**Single layers: band gap and electron affinity**

Computed with HSE03 (VASP): band gap and electron affinity for 9 single layers. All structures had been relaxed with PBEsol before these runs.

\begin{tabular}{lrr}
\hline
crystal & band gap (eV) & electron affinity (eV) \\
\hline
MgZnBr4 & 4.698 & 3.120 \\
Sn3S2O4 & 3.781 & 4.372 \\
TiCdBrCl5 & 2.870 & 5.348 \\
TiCdBr3Cl3 & 2.631 & 5.290 \\
TiCdBr5Cl & 2.435 & 5.249 \\
ZrHf2Se6 & 0.930 & 4.934 \\
SnBi2Te4 & 0.899 & 4.279 \\
GeSnSe4 & 0.720 & 5.409 \\
SnSb2Te4 & 0.675 & 4.184 \\
\hline
\end{tabular}

I see no consistent link between the electron affinity and the band gap in these data. TiCdBrCl5 and GeSnSe4 have nearly the same electron affinity (5.348 eV, 5.409 eV) but clearly different band gap: 2.870 eV vs 0.720 eV.